## Table of films that contain lead with ionisation energy and electron affinity

The ionisation energy and electron affinity of 7 films that contain lead are given below. Each value is a calculated result. The calculations used WC in SIESTA 5.4.2. The structures used here come from a relaxation with PBE.

| crystal | crystal structure | film | ionisation energy (eV) | electron affinity (eV) |
|---|---|---|---|---|
| GeSn2Pb3(11-20) | P3m1 | 7.1 Å | 4.04 | 3.929 |
| K2SiPbTe4(010) | C2/m | 6.3 Å | 3.23 | 3.072 |
| Pb3SeS2(100) | Imm2 | 4.3 Å | 4.88 | 3.163 |
| BaPbSeS(11-20) | R3m | 9.0 Å | 3.85 | 1.855 |
| CsPbI3(010) | Pnma | 9.8 Å | 5.58 | 2.808 |
| Sn2Pb3SeS4(11-20) | R3m | 4.2 Å | 4.59 | 3.136 |
| PbSe(110) | rock salt | 11.0 Å | 4.37 | 4.283 |

The ionisation energy ranges from 3.23 eV to 5.58 eV. The low end is K2SiPbTe4(010). The high end is CsPbI3(010). No clear link between the electron affinity and the ionisation energy appears in this table.